Below are 8 crystals of space group P3m1, each with its density, bulk modulus and formation energy as calculated with LDA in CP2K.

| crystal | density (g/cm³) | bulk modulus (GPa) | formation energy (eV/atom) |
|---|---|---|---|
| Ga2InSb3 | 5.8 | 51.7 | -0.117 |
| Hg2SeS | 8.0 | 60.0 | -0.227 |
| Cd3HgTe2Se2 | 6.4 | 49.5 | -0.362 |
| Cd2AsCl | 5.0 | 37.1 | -0.369 |
| MgSnN2 | 5.2 | 126.0 | -0.486 |
| Al4TeSe2S | 3.6 | 31.4 | -0.655 |
| CdPbI4 | 6.3 | 18.3 | -0.946 |
| Ca2BiCl | 4.1 | 31.8 | -1.527 |

Ranking the crystals by bulk modulus and by formation energy gives broadly similar orders, with a higher bulk modulus usually meaning a higher formation energy. Counter to this tendency, the formation energy of MgSnN2 (-0.486 eV/atom) is lower than that of Ga2InSb3 (-0.117 eV/atom), even though the bulk modulus of MgSnN2 is higher (126.0 GPa vs 51.7 GPa). CdPbI4 marks the lower end of the bulk modulus values with 18.3 GPa, and MgSnN2 the upper end with 126.0 GPa.